### Results for point defects in crystals that contain platinum: substitution energy, change in volume per atom and distance to the site's neighbours

We calculated the substitution energy, change in volume per atom and distance to the site's neighbours of 10 point defects in crystals that contain platinum with HSE06 as implemented in the unnamed plane-wave code, and the values are collected in the table.

```
crystal   crystal structure                      defect  substitution energy (eV)  change in volume (%)  mean distance to neighbours (Å)
AgPt3            Cu3Au type  Pd-doped, cell of 32 atoms                    −0.109                −0.029                           2.8025
AlPt                  P2_13  Si-doped, cell of 32 atoms                     0.947                −0.270                           2.5609
TiPt3            Cu3Au type  Sn-doped, cell of 32 atoms                     2.404                 1.189                           2.8216
AlCu3Pt4             I4/mmm  Au-doped, cell of 32 atoms                     0.493                 0.593                           2.7241
V3Pt                  Pm-3n  Mo-doped, cell of 32 atoms                     0.683                 0.621                           2.7894
Pt5Rh                P4/mmm  Pd-doped, cell of 54 atoms                     0.061                −0.064                           2.7455
Pt2Si                I4/mmm  Mn-doped, cell of 24 atoms                     2.453                −1.826                           2.6245
AlPt3            Cu3Au type  Pb-doped, cell of 32 atoms                     2.527                 2.091                           2.8439
AlCuPt2              P4/mmm  Ni-doped, cell of 32 atoms                     0.286                −0.297                           2.6787
CoPtO2                 R-3m  Ga-doped, cell of 28 atoms                    −1.375                −0.084                           2.0196
```

- When the crystals were compared pairwise, the one with the larger change in volume per atom usually also had the larger distance to the site's neighbours.
- The trend was broken by Ga-doped CoPtO2 and Mn-doped Pt2Si: although the change in volume per atom was larger for Ga-doped CoPtO2 (−0.084 %) than for Mn-doped Pt2Si (−1.826 %), the distance to the site's neighbours of Ga-doped CoPtO2 was smaller, at 2.0196 Å against 2.6245 Å.
- The change in volume per atom was largest for Pb-doped AlPt3 (2.091 %) and smallest for Mn-doped Pt2Si (−1.826 %).